This entry records band gap, electron affinity and ionisation energy of 14 films with (0001) faces. The values were calculated with PBE, using VASP 6.6.1. These calculations used structures relaxed previously with PBEsol.

```
crystal	crystal structure	film	band gap (eV)	electron affinity (eV)	ionisation energy (eV)
Y2O3(0001)	R-3c	14.9 Å	2.25	1.2	3.4
Mg3P2(0001)	P-3m1	13.0 Å	1.73	2.1	3.9
InCu3O2(0001)	R-3m	13.0 Å	0.32	3.9	4.2
TlMo3Te3(0001)	P6_3/m	9.1 Å	0.17	4.3	4.5
Sn(0001)	P6_3/mmc	3.8 Å, H-capped	0.71	4.2	4.9
Rh2O3(0001)	R-3c	9.2 Å	0.46	4.5	5.0
Si15Sb2N18(0001)	–	7 Å, Sb at the surface	1.50	3.7	5.2
Si15As2N18(0001)	–	7 Å, As at the surface	1.18	4.1	5.3
CdSnO3(0001)	R-3	15.0 Å	1.52	4.8	6.4
In2O3(0001)	R-3c	7.3 Å	1.68	5.0	6.7
In2S3(0001)	R-3c	11.7 Å	0.92	5.8	6.8
Sc2O3(0001)	P-3m1	5.5 Å	3.98	3.1	7.0
SnO2(0001)	P3_221	10.4 Å	1.82	5.5	7.3
SiO2(0001)	P3_221	7.3 Å	3.65	4.8	8.5
```

The largest electron affinity was found for In2S3(0001), at 5.8 eV. The smallest electron affinity was that of Y2O3(0001), at 1.2 eV. In most pairs of crystals, the one with the larger electron affinity also had the higher ionisation energy. Rh2O3(0001) and Sc2O3(0001) did not fit the tendency. Rh2O3(0001) had the larger electron affinity, 4.5 eV against 3.1 eV, and still the lower ionisation energy, 5.0 eV against 7.0 eV.